Calculated values of band gaps for crystals of space group P-4m2

Using GPAW, rSCAN calculations were carried out for 9 crystals of space group P-4m2. The table holds their calculated band gaps. Structure relaxation had been done earlier with PBEsol. Mean atomic masses were taken from the chemical formulas, not from the calculations.

```
crystal        band gap (eV)  mean atomic mass (u)
MgCdTe2                 2.03                    98
Cs2Pb2Br3Cl3            2.01                   103
AlGaIn2P4               1.80                    56
SiSnC2                  1.44                    43
InBN2                   1.14                    38
Al4Bi3As                0.37                   101
InAuSb2                 0.00                   139
Ga2AsN                  0.00                    57
Be2Fe2CoNiSi2           0.00                    38
```

With an almost equal mean atomic mass, at 103 u and 101 u, Cs2Pb2Br3Cl3 and Al4Bi3As still differed in the band gap, at 2.01 eV and 0.37 eV. No clear relation between the mean atomic mass and the band gap appeared in this table.